# Debye temperature and lattice parameter a of crystals with the spinel structure

Listed here are 14 crystals with the spinel structure together with their Debye temperature and lattice parameter a. The values were computed with PBEsol in VASP.

```
crystal   elastic Debye temperature (K)  a (Å)
Li2MoO4                          474.04   8.40
Lu2CdS4                          236.90  10.95
SiSn2N4                          683.52   8.61
In2NiS4                          280.73  10.37
Zn2SnO4                          406.70   8.65
Y2MgS4                           310.30  11.04
Lu2ZnS4                          280.35  10.68
MgAl2O4                          824.61   8.11
Al2CuSe4                         274.57  10.42
SiSn2O4                          302.12   9.16
Sc2ZnO4                          606.19   8.71
In2CdS4                          256.12  10.86
Hf2SiN4                          588.37   8.61
Li2CdCl4                         226.38  10.57
```

The largest lattice parameter a in the table is that of Y2MgS4, at 11.04 Å, and the smallest is that of MgAl2O4, at 8.11 Å. In general, the Debye temperature is lower where the lattice parameter a is larger. One departure from this concerns Y2MgS4 and Al2CuSe4. Although the lattice parameter a of Y2MgS4 is larger, at 11.04 Å against 10.42 Å, its Debye temperature is higher, at 310.30 K against 274.57 K. Likewise, Sc2ZnO4 has the larger lattice parameter a when compared with Li2MoO4, with 8.71 Å against 8.40 Å. Its Debye temperature is nevertheless higher: 606.19 K for Sc2ZnO4 and 474.04 K for Li2MoO4. The lattice parameter a of SiSn2N4 is 8.61 Å and that of Zn2SnO4 is 8.65 Å, almost equal. Their Debye temperature, however, differs clearly: 683.52 K against 406.70 K. A mean lattice parameter a of 10.78 Å is found for the 5 crystals that contain sulfur, and one of 9.03 Å for the others.